**Density of states near the Fermi level, maximum atomic spin moment and Fermi velocity in crystals that contain manganese**

This table gives calculated density of states near the Fermi level, maximum atomic spin moment and Fermi velocity of 12 crystals that contain manganese. The calculations were done with PBEsol in Quantum ESPRESSO. The mean atomic masses were not computed but derived from the formulas.

| crystal | DOS within 0.2 eV of the Fermi level (states/eV per atom) | mean atomic mass (u) | max. spin moment of an atom (μB) | mean Fermi velocity (×10⁵ m/s) |
|---|---|---|---|---|
| MnAg2Sn (Heusler) | 0.327 | 97 | 3.941 | 7.24 |
| MnO (rock salt) | 0.515 | 35 | 3.841 | 4.35 |
| MnPb (CsCl type) | 1.182 | 131 | 3.804 | 3.67 |
| MnInNiAu (F-43m) | 0.561 | 106 | 3.716 | 5.88 |
| MnInNiIr (F-43m) | 0.612 | 105 | 3.538 | 3.98 |
| Mn2GaRh (P4/mmm) | 0.678 | 71 | 3.275 | 3.13 |
| MnNi2Ge (Heusler) | 0.660 | 61 | 3.247 | 4.05 |
| MnHgTe2 (P-3m1) | 0.525 | 128 | 2.943 | 4.03 |
| MnFe2Co (Cmmm) | 1.255 | 56 | 2.387 | 2.47 |
| MnFe (CsCl type) | 1.081 | 55 | 1.800 | 3.32 |
| Mn3Ge (Cu3Au type) | 1.112 | 59 | 1.662 | 1.87 |
| NbMn2Al (Heusler) | 0.763 | 57 | 1.141 | 2.34 |

At 1.255 states/eV per atom, the density of states near the Fermi level of MnFe2Co is the highest in the table. At 0.327 states/eV per atom, that of MnAg2Sn is the lowest. For most crystals, the higher the density of states near the Fermi level, the lower the Fermi velocity. MnPb and NbMn2Al go against this. MnPb has the higher density of states near the Fermi level (1.182 states/eV per atom against 0.763 states/eV per atom), yet its Fermi velocity, 3.67 ×10⁵ m/s, is higher than that of NbMn2Al, 2.34 ×10⁵ m/s.